For 8 crystals that contain gallium the band gaps were computed with LDA, using SIESTA, and the results are listed below. For the structures themselves, a relaxation with PBE was done first, and these calculations start from it. The mean atomic mass is listed for reference. It is fixed by the formula rather than computed.

```
crystal         structure  band gap (eV)  mean atomic mass (u)
GaP           zinc blende          1.422                 50.35
Ga3InO6               R32          1.714                 42.00
Al2Ga3InN6          P-4m2          1.522                 38.50
GaPO4              P3_121          4.207                 27.45
GaCo            CsCl type          0.000                 64.33
AlGaIn3P3N2            Cm          0.000                 56.21
Al2Ga3In3As8         P3m1          0.000                 75.44
GaSb          zinc blende          0.000                 95.74
```

If you compare band gaps and mean atomic masses, the crystals with the larger band gaps mostly have the lower mean atomic masses. The trend does not hold everywhere. Ga3InO6 has a larger band gap than Al2Ga3InN6 (1.714 eV vs. 1.522 eV), and still its mean atomic mass (42.00 u) is higher than that of Al2Ga3InN6 (38.50 u).